### Elastic constant C11, elastic constant C13 and density of crystals that contain magnesium

Here are the elastic constant C11, elastic constant C13 and density I got for 8 crystals that contain magnesium. All values were calculated in SevenNet with SevenNet-0.

<table>
<tr><th>crystal</th><th>structure</th><th>C11 (GPa)</th><th>C13 (GPa)</th><th>density (g/cm³)</th></tr>
<tr><td>Mg5Cd3S8</td><td>P-4</td><td>69</td><td>46.40</td><td>3.066</td></tr>
<tr><td>MgGeN2</td><td>R-3m</td><td>353</td><td>81.64</td><td>5.255</td></tr>
<tr><td>MgSiAs2</td><td>I-42d</td><td>81</td><td>47.24</td><td>3.479</td></tr>
<tr><td>MgHf2ZnO6</td><td>R3</td><td>265</td><td>94.26</td><td>7.646</td></tr>
<tr><td>Mg2Au3</td><td>P-3m1</td><td>97</td><td>50.76</td><td>10.363</td></tr>
<tr><td>MgGa2Se4</td><td>I-4</td><td>46</td><td>27.24</td><td>4.342</td></tr>
<tr><td>MgTiO3</td><td>R32</td><td>261</td><td>103.78</td><td>3.808</td></tr>
<tr><td>Mg5Cu2O7</td><td>I4/mmm</td><td>254</td><td>126.41</td><td>4.439</td></tr>
</table>

Crystals with a higher elastic constant C11 mostly had a higher elastic constant C13 as well. This did not hold for MgGeN2 compared with Mg5Cu2O7. With a higher elastic constant C11 of 353 GPa against 254 GPa, MgGeN2 still had a lower elastic constant C13, 81.64 GPa against 126.41 GPa.